Point defects in crystals that contain chlorine, with calculated maximum shift of a host atom and outward shift of the neighbours

The table below lists maximum shift of a host atom and outward shift of the neighbours for 17 point defects in crystals that contain chlorine, calculated with PBEsol in VASP.

| crystal | crystal structure | defect | max. shift of a host atom (Å) | mean outward shift of neighbours (Å) |
|---|---|---|---|---|
| Na2Ti3Cl8 | R3m | Na vacancy (site 1 of 2), cell of 25 atoms | 0.046 | 0.0 |
| Na3BrCl2 | I4/mmm | Cl vacancy, cell of 29 atoms | 0.047 | 0.0 |
| AlCuCl4 | P-42c | Cu vacancy, cell of 23 atoms | 0.097 | 0.1 |
| ZrNCl | – | Zr vacancy, sheet, cell of 23 atoms | 0.156 | 0.1 |
| Sc4CCl4O | – | C-on-Cl antisite (site 1 of 2), sheet, cell of 20 atoms | 0.169 | −0.1 |
| BaCSNCl | P2_1/m | N-on-C antisite, cell of 30 atoms | 0.175 | −0.1 |
| Sc2BiClO4 | P4/mmm | Bi vacancy, cell of 31 atoms | 0.211 | 0.2 |
| K2MoCl6 | Fm-3m | Cl vacancy, cell of 35 atoms | 0.216 | 0.2 |
| Sr2SbCl | P3m1 | Sb vacancy, cell of 35 atoms | 0.229 | −0.1 |
| CuPb2H4Cl2O4 | P4mm | Pb vacancy, cell of 25 atoms | 0.264 | 0.1 |
| Cs2AgSbCl6 | Fm-3m | Cl vacancy, cell of 29 atoms | 0.338 | 0.0 |
| KCdCl3 | cubic perovskite | Cl vacancy, cell of 39 atoms | 0.429 | 0.1 |
| SbTeCl | – | Sb vacancy, sheet, cell of 35 atoms | 0.736 | −0.1 |
| KAuCl4 | P2_1/c | Au vacancy (site 2 of 2), cell of 23 atoms | 1.176 | 0.0 |
| KFeCl4 | P2_1/c | Cl vacancy (site 2 of 4), cell of 23 atoms | 1.519 | 1.5 |
| Ba2TlPCl2 | P-6m2 | Tl-on-Ba antisite, cell of 24 atoms | 1.607 | 0.2 |
| BaCl2 | Pnma | Ba vacancy, cell of 23 atoms | 2.137 | 0.0 |

The maximum shift of a host atom does not follow the outward shift of the neighbours in any evident way here.